## Table of minimum direct gap and ionisation energy for films that contain zinc

For 17 films that contain zinc, the minimum direct gap and ionisation energy were calculated with r2SCAN in the unnamed code and collected in the table below. Structural relaxation had been carried out earlier with a different method, PBE.

| crystal | crystal structure | film | minimum direct gap (eV) | ionisation energy (eV) |
|---|---|---|---|---|
| ZnSnO3(001) | C2/m | 15.3 Å | 2.12 | 8.0 |
| MgZn3Se2S2(11-20) | P3m1 | 4.0 Å | 3.34 | 6.4 |
| Zn3CdS4(11-20) | P3m1 | 9.8 Å | 2.62 | 6.4 |
| ZnCdSe2(11-20) | R3m | 4.2 Å | 2.49 | 6.1 |
| ZnS(10-10) | P6_3mc | 16.7 Å | 2.28 | 6.1 |
| ZnCd3Se2S2(010) | Cm | 10.4 Å | 1.87 | 6.1 |
| MgZn3Cd2O6(100) | C2 | 15.2 Å | 1.17 | 5.9 |
| Zn3GeO4(11-20) | R3m | 8.5 Å | 1.44 | 5.8 |
| ZnCdTeSe(11-20) | R3m | 19.7 Å | 1.45 | 5.7 |
| Ba2ZnMoO6(110) | Fm-3m | 8.7 Å | 1.87 | 5.7 |
| MgZnSe2(110) | P4/mmm | 10.9 Å | 0.72 | 5.3 |
| MgZnCdO3(11-20) | P3m1 | 6.3 Å | 1.37 | 5.3 |
| ZnSnN2(100) | Pca2_1 | 5.9 Å | 0.72 | 5.3 |
| MgZn3O4(11-20) | R-3m | 7.6 Å | 0.71 | 5.0 |
| CaZn2Sb2(10-11) | P-3m1 | 3.5 Å | 1.26 | 4.5 |
| Ca2Zn3CdSb4(10-11) | – | 14 Å, Cd at the surface | 0.80 | 4.1 |
| Ca2Zn3SnSb4(10-11) | – | 14 Å, Sn at the surface | 0.69 | 3.9 |

MgZn3Se2S2(11-20) showed the largest minimum direct gap in the table (3.34 eV), while the smallest minimum direct gap, 0.69 eV, was found for Ca2Zn3SnSb4(10-11). The table showed a tendency for crystals of larger minimum direct gap to have a higher ionisation energy. Compared with MgZnSe2(110), CaZn2Sb2(10-11) had a larger minimum direct gap, 1.26 eV against 0.72 eV, but a lower ionisation energy, 4.5 eV against 5.3 eV, contrary to the tendency. The tendency did not hold for ZnCdTeSe(11-20) and MgZn3Cd2O6(100) either. Of the two, ZnCdTeSe(11-20) had the larger minimum direct gap (1.45 eV, against 1.17 eV for MgZn3Cd2O6(100)), and yet the ionisation energy of ZnCdTeSe(11-20), 5.7 eV, was lower than the 5.9 eV of MgZn3Cd2O6(100).